### Calculated change in volume per atom and distance to the site's neighbours of point defects in crystals that contain niobium

For 9 point defects in crystals that contain niobium, change in volume per atom and distance to the site's neighbours were calculated with HSE06 using the unnamed code. The results are given below.

| crystal | crystal structure | defect | change in volume (%) | mean distance to neighbours (Å) |
|---|---|---|---|---|
| Nb | bcc | Mn-doped, cell of 54 atoms | -0.89 | 2.72 |
| Nb3Te | Pm-3n | 12.5% Se | -0.87 | 2.89 |
| Ta2Nb4C3 | Cm | Mo-doped, cell of 27 atoms | -0.77 | 2.15 |
| LaNbO4 | I4_1/a | 10% Ce | -0.23 | 2.49 |
| Nb2C | CdI2 type | O-doped, cell of 27 atoms | -0.22 | 2.21 |
| TaNb3Al12 | P2/m | Ni-doped, cell of 32 atoms | -0.21 | 2.79 |
| Ta2NbW5 | P2/m | 12.5% Hf | 0.52 | 2.82 |
| NbN | NiAs type | Sb-doped, cell of 36 atoms | 1.75 | 2.37 |
| LiNbO3 | R3c | Gd-doped, cell of 40 atoms | 4.00 | 2.24 |

No clear relation between change in volume per atom and distance to the site's neighbours is seen in this table.